## Results for films that contain gallium: ionisation energy, surface energy and band gap

Calculated ionisation energy, surface energy and band gap (method PBEsol, code unnamed) are tabulated for 8 films that contain gallium.

| crystal | crystal structure | film | ionisation energy (eV) | surface energy (J/m²) | band gap (eV) |
|---|---|---|---|---|---|
| GaAg2BS4(100) | I-4 | 11.0 Å | 5.7 | 0.73 | 0.896 |
| Li3Al2GaO6(010) | C2/m | 4.3 Å | 5.5 | 2.25 | 2.434 |
| NbGaO4(100) | I-4m2 | 7.6 Å | 7.2 | 0.62 | 2.980 |
| AlGa4As3P2(100) | I-4m2 | 5.9 Å | 5.2 | 0.83 | 0.169 |
| AlGaIn3P5(010) | Cm | 6.0 Å | 5.4 | 0.82 | 0.538 |
| AlGaInAs3(10-10) | P6_3mc | 10.6 Å | 4.9 | 0.54 | 0.785 |
| Ga4BSb2As3(11-20) | R3m | 8.0 Å | 4.7 | 0.61 | 0.491 |
| Al2GaAs3(11-20) | P3m1 | 10.0 Å | 5.2 | 0.77 | 0.676 |

Of all entries, the ionisation energy is highest for NbGaO4(100), at 7.2 eV, and lowest for Ga4BSb2As3(11-20), at 4.7 eV. The ionisation energy follows the band gap in most cases: a larger band gap, a higher ionisation energy. AlGaInAs3(10-10) has a larger band gap than AlGaIn3P5(010), 0.785 eV against 0.538 eV, but a lower ionisation energy, 4.9 eV against 5.4 eV. This runs against the trend. The 4 crystals that contain arsenic have a mean ionisation energy of 5.0 eV. For the others, the mean is 6.0 eV.